Below are 17 crystals that contain platinum with their volume per atom and maximum zone-centre phonon frequency without LO shift. The values come from MACE-MPA-0 calculations run in MACE.

| crystal | structure | volume per atom (Å³) | max. phonon at Γ, no LO shift (cm⁻¹) |
|---|---|---|---|
| NiPtRu2 | Cm | 13.7 | 198.4 |
| TiAlPt4 | F-43m | 16.8 | 278.1 |
| CoPtSi | Pm | 13.0 | 402.5 |
| Ag2Au3Pt4Sn3 | P-3m1 | 18.5 | 149.3 |
| PtRhO4 | Cmmm | 11.1 | 621.6 |
| Pt4SbP7 | R3 | 16.8 | 437.7 |
| PtIrSiGe | Pmc2_1 | 15.5 | 368.9 |
| CaPt6PbO8 | Pm-3 | 12.7 | 497.1 |
| Au6PdPt | P4/mmm | 17.4 | 148.5 |
| Al3Pt2 | P-3m1 | 16.2 | 335.4 |
| Ag2PtSn | F-43m | 18.3 | 134.4 |
| CoPtRu2Si4 | Pm | 13.7 | 411.3 |
| Pt4GePb | P-6m2 | 17.3 | 167.8 |
| Fe5CuPt2 | Cmmm | 13.1 | 228.7 |
| Ga3In5Pt4 | P-43m | 21.2 | 173.4 |
| Cu5Pt | P2/m | 12.8 | 236.7 |
| NiAgPt2 | P4/mmm | 15.0 | 197.7 |

Where the maximum zone-centre phonon frequency without LO shift is higher, the volume per atom is mostly smaller. Pt4SbP7 and Fe5CuPt2 go against this. Although Pt4SbP7 has the higher maximum zone-centre phonon frequency without LO shift of the two (437.7 cm⁻¹ and 228.7 cm⁻¹), its volume per atom of 16.8 Å³ is larger than the 13.1 Å³ of Fe5CuPt2. TiAlPt4 and NiAgPt2 also go against the tendency. TiAlPt4 has the higher maximum zone-centre phonon frequency without LO shift (278.1 cm⁻¹ against 197.7 cm⁻¹), yet its volume per atom is larger than that of NiAgPt2: 16.8 Å³ against 15.0 Å³.